### Calculated values of density and lattice parameter a across crystals with the bcc structure

For 10 crystals with the bcc structure, the density and lattice parameter a were calculated with B3LYP using VASP, and the results are collected in the table below.

| crystal | density (g/cm³) | a (Å) |
|---|---|---|
| W | 18.8 | 3.189 |
| Zn | 6.6 | 3.198 |
| Ti | 4.6 | 3.261 |
| Al | 2.6 | 3.273 |
| Au | 17.3 | 3.360 |
| Li | 0.6 | 3.432 |
| Hf | 13.2 | 3.550 |
| Sb | 7.2 | 3.828 |
| In | 6.5 | 3.876 |
| Bi | 10.8 | 4.009 |

Of the crystals listed, Bi has the largest lattice parameter a (4.009 Å) and W the smallest (3.189 Å). Sorting by density does not bring the lattice parameter a into any recognisable order. Although the density of Zn (6.6 g/cm³) is close to that of In (6.5 g/cm³), their lattice parameter a differs markedly: 3.198 Å against 3.876 Å.